**Computed values of mean nearest-neighbour distance and density for crystals of space group Pmm2**

Using PBEsol in VASP 6.6.1, the mean nearest-neighbour distance and density were calculated for 11 crystals of space group Pmm2, and these values make up the table below. Unlike the other columns, the mean atomic mass was not calculated but taken from the formula of each crystal.

| crystal | mean nearest-neighbour distance (Å) | density (g/cm³) | mean atomic mass (u) |
|---|---|---|---|
| KLiTa2O6 | 2.03 | 6.662 | 50.4 |
| Nb3MoN4 | 2.19 | 8.557 | 53.8 |
| TaNb2VAs2P2 | 2.49 | 8.321 | 78.7 |
| Co7PtSi4 | 2.30 | 9.096 | 60.0 |
| Hf2NbVN4 | 2.16 | 11.118 | 69.6 |
| GaIn3Sb2As2 | 2.62 | 5.619 | 100.9 |
| Lu4PdGe8 | 2.67 | 9.302 | 106.7 |
| In4B4Sb5As3 | 2.37 | 5.934 | 83.5 |
| Ta3Zn | 2.81 | 14.840 | 152.1 |
| Fe2Ni5Pt | 2.47 | 11.043 | 75.0 |
| ZrVMo2Si4 | 2.54 | 6.190 | 55.8 |

Crystals with a higher mean atomic mass tend to have a larger mean nearest-neighbour distance as well, although this is a general tendency and not a strict rule. When In4B4Sb5As3 and ZrVMo2Si4 are compared, the tendency is reversed: In4B4Sb5As3 has the higher mean atomic mass, 83.5 u against 55.8 u, yet its mean nearest-neighbour distance is smaller, 2.37 Å against 2.54 Å. The mean nearest-neighbour distance ranges from 2.03 Å for KLiTa2O6, which has the smallest mean nearest-neighbour distance, up to 2.81 Å for Ta3Zn, which has the largest mean nearest-neighbour distance.